## Films that contain aluminium compared by ionisation energy, minimum direct gap and electron affinity

Each row of the table is one of 10 films that contain aluminium, and the columns give the ionisation energy, minimum direct gap and electron affinity. These values were obtained by calculation with PBE in CP2K. The geometry of each crystal comes from an earlier relaxation with PBEsol, a separate method.

| crystal | crystal structure | film | ionisation energy (eV) | minimum direct gap (eV) | electron affinity (eV) |
|---|---|---|---|---|---|
| Sc3Al2N5(110) | I4/mmm | 4.3 Å | 3.6 | 1.27 | 2.3 |
| Al2Ga3P4N(11-20) | R3m | 3.7 Å | 5.9 | 2.34 | 3.6 |
| GaAlN2(11-20) | R3m | 6.3 Å | 5.8 | 2.22 | 3.7 |
| AlGaIn3As5(010) | Cm | 8.4 Å | 5.0 | 1.05 | 3.9 |
| Al4GaAs5(100) | Imm2 | 8.0 Å | 5.3 | 1.15 | 4.2 |
| AlGaInN3(010) | Cm | 9.7 Å | 5.4 | 1.38 | 4.2 |
| AlIn2N3(010) | Imm2 | 10.2 Å | 5.1 | 0.81 | 4.4 |
| AlPO4(100) | I-4 | 7.6 Å | 8.4 | 3.79 | 4.6 |
| Al2In2S5O(100) | C2 | 9.1 Å | 5.7 | 0.98 | 4.7 |
| AlGa2As3(010) | Imm2 | 6.0 Å | 5.2 | 0.76 | 4.9 |

Sort the rows by minimum direct gap and the ionisation energy mostly climbs along with it, so a larger minimum direct gap usually means a higher ionisation energy. Sc3Al2N5(110) and Al2In2S5O(100) run against this tendency. Sc3Al2N5(110) has the larger minimum direct gap of the two (1.27 eV and 0.98 eV), while its ionisation energy is lower (3.6 eV and 5.7 eV). We can also point to AlGaIn3As5(010) and AlGa2As3(010) as an exception. The values of minimum direct gap are 1.05 eV and 0.76 eV, so AlGaIn3As5(010) has the larger minimum direct gap. Its ionisation energy, though, is lower than that of AlGa2As3(010), with 5.0 eV against 5.2 eV. The 4 crystals that contain indium have a mean minimum direct gap of 1.05 eV. For the others the mean is 1.92 eV.